### Results for lattice parameter a and formation energy of crystals of space group Pmmn that contain niobium

This table contains 10 crystals of space group Pmmn that contain niobium. Their lattice parameter a and formation energy were computed in VASP with r2SCAN. The mean atomic mass in the table is not a result of the calculations but follows from the formula.

| crystal | a (Å) | formation energy (eV/atom) | mean atomic mass (u) |
|---|---|---|---|
| TiNb | 2.76 | 0.08 | 70 |
| Ti2NbN3 | 3.03 | -1.71 | 38 |
| TaNbN2 | 3.08 | -1.10 | 75 |
| Nb2SiC | 3.14 | -0.38 | 56 |
| TaNbC2 | 3.16 | -0.71 | 74 |
| ZrNbC2 | 3.24 | -0.90 | 52 |
| TaNbP2 | 3.49 | -0.63 | 84 |
| ZrNbO4 | 3.57 | -3.18 | 41 |
| Nb2O5 | 3.82 | -2.94 | 38 |
| NbNi3 | 4.23 | -0.29 | 67 |

The values show no evident connection between the lattice parameter a and the formation energy. The smallest lattice parameter a was calculated for TiNb and the largest for NbNi3, with values of 2.76 Å and 4.23 Å respectively.